## The band gap, electron affinity and ionisation energy of films that contain indium

The band gap, electron affinity and ionisation energy of 9 films that contain indium are given in the table below. None of these values is measured: each was calculated with PBEsol+D3(BJ) in SIESTA. Prior to the calculations reported here, each structure was relaxed with r2SCAN.

| crystal | crystal structure | film | band gap (eV) | electron affinity (eV) | ionisation energy (eV) |
|---|---|---|---|---|---|
| In5Sb2P3(100) | Imm2 | 6.5 Å | 0.55 | 4.4 | 4.918 |
| Ga2InSb3(100) | I-4m2 | 8.9 Å | 0.57 | 3.9 | 4.436 |
| Al2GaInSb2P2(010) | Cm | 6.2 Å | 0.62 | 4.3 | 4.943 |
| In5Sb2AsP2(11-20) | R3m | 8.7 Å | 0.97 | 3.8 | 4.810 |
| AlIn2Sb3(100) | I-4m2 | 4.5 Å | 1.17 | 3.6 | 4.799 |
| InCdSbS(11-20) | R3m | 6.6 Å | 1.21 | 3.8 | 5.055 |
| GaInS3(11-20) | R3c | 12.7 Å | 1.42 | 5.0 | 6.417 |
| Al2InSb3(100) | Imm2 | 4.4 Å | 1.45 | 3.5 | 4.948 |
| AlIn2P2N(11-20) | P3m1 | 3.8 Å | 1.92 | 3.6 | 5.477 |

Crystals whose band gap is larger mostly turn out to have a higher ionisation energy as well. AlIn2Sb3(100) and In5Sb2P3(100) are a case where the tendency fails, since AlIn2Sb3(100) has the larger band gap (1.17 eV compared with 0.55 eV) but an ionisation energy that is lower (4.799 eV compared with 4.918 eV). Of the crystals in the table, GaInS3(11-20) has the highest ionisation energy (6.417 eV) and Ga2InSb3(100) has the lowest ionisation energy (4.436 eV).